The table below lists the lattice parameter c, density of states near the Fermi level, formation energy and volume per atom of 8 crystals of space group P4/mbm, as calculated with r2SCAN+rVV10 in VASP.

| crystal | c (Å) | DOS within 0.2 eV of the Fermi level (states/eV per atom) | formation energy (eV/atom) | volume per atom (Å³) |
|---|---|---|---|---|
| Zr2TiSi2 | 3.75 | 0.9 | −0.9120 | 17.60 |
| Al2Mo3 | 3.34 | 0.7 | 0.0006 | 15.11 |
| TiNb2Si2 | 3.50 | 0.2 | −0.8287 | 15.55 |
| Lu2Pd2Sn | 3.60 | 0.5 | −0.9676 | 20.60 |
| Mo3C2 | 2.94 | 0.6 | 0.2258 | 10.96 |
| Lu2Pd2Pb | 3.56 | 0.5 | −0.8716 | 21.12 |
| Mo3B2 | 3.14 | 0.5 | −0.4067 | 11.34 |
| TiTa2Si2 | 3.49 | 0.2 | −0.7366 | 15.30 |

A tendency can be seen in the table: a larger volume per atom mostly comes with a larger lattice parameter c. Not every pair follows this pattern. For Lu2Pd2Pb the volume per atom is 21.12 Å³ and for Zr2TiSi2 it is 17.60 Å³, so Lu2Pd2Pb has the larger volume per atom, yet the lattice parameter c of Lu2Pd2Pb, 3.56 Å, is smaller than the 3.75 Å of Zr2TiSi2. The volume per atom is largest for Lu2Pd2Pb, at 21.12 Å³, and smallest for Mo3C2, at 10.96 Å³.